## Calculated volume per atom, lattice parameter c and entropy at 298 K for crystals of space group R-3m that contain arsenic

Here we give calculated volume per atom, lattice parameter c and entropy at 298 K for 8 crystals of space group R-3m that contain arsenic. All values come from PBEsol runs in VASP 6.6.1.

| crystal | volume per atom (Å³) | c (Å) | entropy at 298 K (J/(K·mol of atoms)) |
|---|---|---|---|
| K4ZnAs2 | 35.64 | 26.72 | 45.18 |
| Ba2AsCl | 35.09 | 22.26 | 46.01 |
| SrSn2As2 | 27.13 | 26.39 | 41.86 |
| K3Cu3As2 | 23.79 | 20.41 | 41.33 |
| K4CdAs2 | 37.52 | 27.64 | 46.61 |
| Ca2AsI | 29.89 | 22.05 | 39.79 |
| GaInAs2 | 20.61 | 18.96 | 43.57 |
| Al2AsP | 17.03 | 18.13 | 29.53 |

The highest entropy at 298 K in the table belongs to K4CdAs2 (46.61 J/(K·mol of atoms)), the lowest to Al2AsP (29.53 J/(K·mol of atoms)). Looking across the table, entropy at 298 K and volume per atom mostly move together, a higher entropy at 298 K usually meaning a larger volume per atom. Compare GaInAs2 and Ca2AsI: GaInAs2 has the higher entropy at 298 K, 43.57 J/(K·mol of atoms) against 39.79 J/(K·mol of atoms), yet its volume per atom of 20.61 Å³ is smaller than the 29.89 Å³ found for Ca2AsI.